Films that contain oxygen: ionisation energy and minimum direct gap

The table lists ionisation energy and minimum direct gap for 11 films that contain oxygen, calculated with PBE0@PBE in GPAW. The crystal structures were relaxed beforehand with PBE.

<table>
<tr><th>crystal</th><th>crystal structure</th><th>film</th><th>ionisation energy (eV)</th><th>minimum direct gap (eV)</th></tr>
<tr><td>SiO2(100)</td><td>P4_2/mnm</td><td>4.2 Å</td><td>10.67</td><td>7.3</td></tr>
<tr><td>Cd2As2O7(110)</td><td>C2/m</td><td>5.6 Å</td><td>9.23</td><td>4.6</td></tr>
<tr><td>YClO(100)</td><td>P4/nmm</td><td>3.9 Å</td><td>8.81</td><td>7.4</td></tr>
<tr><td>NaSbO3(10-11)</td><td>R-3</td><td>18.0 Å</td><td>8.09</td><td>4.2</td></tr>
<tr><td>TaNO(001)</td><td>P2_1/c</td><td>10.3 Å</td><td>8.04</td><td>3.9</td></tr>
<tr><td>In2O3(0001)</td><td>R-3c</td><td>9.8 Å</td><td>8.01</td><td>3.3</td></tr>
<tr><td>Zn2CdO3(010)</td><td>Imm2</td><td>20.4 Å</td><td>7.79</td><td>2.3</td></tr>
<tr><td>Sn3S2O4(100)</td><td>–</td><td>7 Å, S at the surface</td><td>7.09</td><td>1.8</td></tr>
<tr><td>Mg3CdO4(010)</td><td>C2/m</td><td>7.7 Å</td><td>6.19</td><td>3.0</td></tr>
<tr><td>CaO(110)</td><td>rock salt</td><td>6.8 Å</td><td>5.35</td><td>4.4</td></tr>
<tr><td>CdSn2O3(100)</td><td>C2/m</td><td>13.7 Å</td><td>5.04</td><td>2.7</td></tr>
</table>

A larger minimum direct gap generally goes with a higher ionisation energy in this set. CaO(110) departs from this. Its minimum direct gap is larger than that of In2O3(0001) (4.4 eV against 3.3 eV), yet its ionisation energy is lower (5.35 eV against 8.01 eV). The ionisation energy is highest for SiO2(100), at 10.67 eV, and lowest for CdSn2O3(100), at 5.04 eV.